A table of change in volume per atom, substitution energy and distance to the site's neighbours for point defects in crystals that contain vanadium

Below are calculated values of the change in volume per atom, substitution energy and distance to the site's neighbours for 13 point defects in crystals that contain vanadium, obtained with r2SCAN in VASP.

| crystal | crystal structure | defect | change in volume (%) | substitution energy (eV) | mean distance to neighbours (Å) |
|---|---|---|---|---|---|
| TaNbVN3 | P3m1 | Na-doped, cell of 24 atoms | -0.1 | 4.16 | 2.2732 |
| TaVO5 | Pnma | Mo-doped, cell of 28 atoms | 1.8 | 2.14 | 1.7627 |
| V6SiAs | Pm-3 | Al-doped, cell of 32 atoms | 0.6 | 1.66 | 2.6570 |
| VCu3S4 | I-42m | Mo-doped, cell of 32 atoms | 0.7 | 1.31 | 2.2504 |
| V | bcc | Zr-doped, cell of 32 atoms | 1.9 | 1.03 | 2.7128 |
| Nb4VSe8 | P6_3/mmc | I-doped, cell of 26 atoms | 1.3 | 0.66 | 2.7811 |
| TaV2 | cubic Laves | Hf-doped, cell of 24 atoms | 0.9 | 0.64 | 3.0131 |
| VB2 | P6/mmm | Ta-doped, cell of 24 atoms | 2.6 | 0.52 | 2.3459 |
| VZn3 | Cu3Au type | In-doped, cell of 32 atoms | 1.8 | 0.37 | 2.7527 |
| V3B2 | P4/mbm | Ti-doped, cell of 30 atoms | 1.0 | 0.37 | 2.3034 |
| V3Si | Pm-3n | Mo-doped, cell of 32 atoms | 0.6 | -0.04 | 2.7460 |
| TaNb2VN4 | Pmm2 | Hf-doped, cell of 32 atoms | 0.6 | -0.36 | 2.2104 |
| V2AlO4 | Imma | Ti-doped, cell of 28 atoms | 0.6 | -0.73 | 2.0416 |

No consistent trend links the change in volume per atom to the distance to the site's neighbours in these data. The largest change in volume per atom in the table belongs to Ta-doped VB2, at 2.6 %, while Na-doped TaNbVN3 has the smallest, at -0.1 %. Averaged over the 3 crystals that contain niobium, the change in volume per atom is 0.6 %, whereas the remaining crystals average 1.2 %.